The table below gives the mean nearest-neighbour distance, density and band gap of 19 crystals of space group Pnma that contain oxygen, all calculated with PBE in VASP.

| crystal | mean nearest-neighbour distance (Å) | density (g/cm³) | band gap (eV) |
|---|---|---|---|
| SrNbO3 | 2.166 | 5.7 | 0.000 |
| AlGaO3 | 1.845 | 5.0 | 2.447 |
| TiSO5 | 1.568 | 2.7 | 2.170 |
| NbAsO5 | 1.760 | 3.6 | 2.469 |
| MgSnO3 | 2.055 | 5.6 | 1.980 |
| LuScO3 | 2.122 | 7.2 | 4.557 |
| MgCO3 | 1.457 | 2.8 | 4.532 |
| GaInO3 | 2.043 | 7.0 | 1.486 |
| GeO2 | 1.797 | 4.4 | 2.714 |
| La2S2O | 2.580 | 5.1 | 2.173 |
| CdCO3 | 1.504 | 4.6 | 2.553 |
| CaSeO3 | 1.866 | 3.7 | 4.163 |
| In2SiO5 | 1.806 | 5.0 | 2.013 |
| MnO2 | 1.890 | 4.7 | 0.802 |
| NaSbO3 | 2.071 | 5.4 | 1.263 |
| Ga2SiO5 | 1.722 | 4.4 | 3.139 |
| HfTeO5 | 1.858 | 4.8 | 1.411 |
| LiNbO3 | 1.924 | 4.6 | 2.223 |
| Al2SiO5 | 1.691 | 3.1 | 4.956 |

The density ranges from 2.7 g/cm³ for TiSO5 to 7.2 g/cm³ for LuScO3. Crystals with a larger mean nearest-neighbour distance tend to have a higher density as well, although the relation is not strict. The tendency does not hold for NbAsO5 and CdCO3. With a mean nearest-neighbour distance of 1.760 Å, NbAsO5 exceeds CdCO3 (1.504 Å), while its density of 3.6 g/cm³ is lower than the 4.6 g/cm³ of CdCO3. Descending a group in one element gives the series Al2SiO5 3.1 g/cm³, Ga2SiO5 4.4 g/cm³, In2SiO5 5.0 g/cm³, and the density rises at every step.